Calculations with PBEsol in Quantum ESPRESSO have now been completed for 7 crystals of space group P4_2/mmc, and the table presents the resulting net spin moments per atom. The mean atomic mass listed in the table is not a result of the calculations but follows directly from the chemical formula.

| crystal | mean atomic mass (u) | net moment per atom (μB) |
|---|---|---|
| MnPtBi | 153.00 | 1.5 |
| MnPtSb | 123.93 | 1.5 |
| MnPtAs | 108.31 | 1.5 |
| MnPtGe | 107.55 | 1.4 |
| MnInNiAu | 106.36 | 1.0 |
| MnNi2Sb | 73.52 | 1.1 |
| HfCoNiSi2 | 70.46 | 0.1 |

- Averaged over the 3 crystals that contain nickel, the net spin moment per atom is 0.7 μB. For the remaining crystals the mean is 1.5 μB.
- A higher mean atomic mass is, for the most part, accompanied by a larger net spin moment per atom.
- One departure from the trend concerns MnInNiAu and MnNi2Sb. With a mean atomic mass of 106.36 u, MnInNiAu lies above MnNi2Sb at 73.52 u, but its net spin moment per atom, 1.0 μB, is smaller than that of MnNi2Sb, 1.1 μB.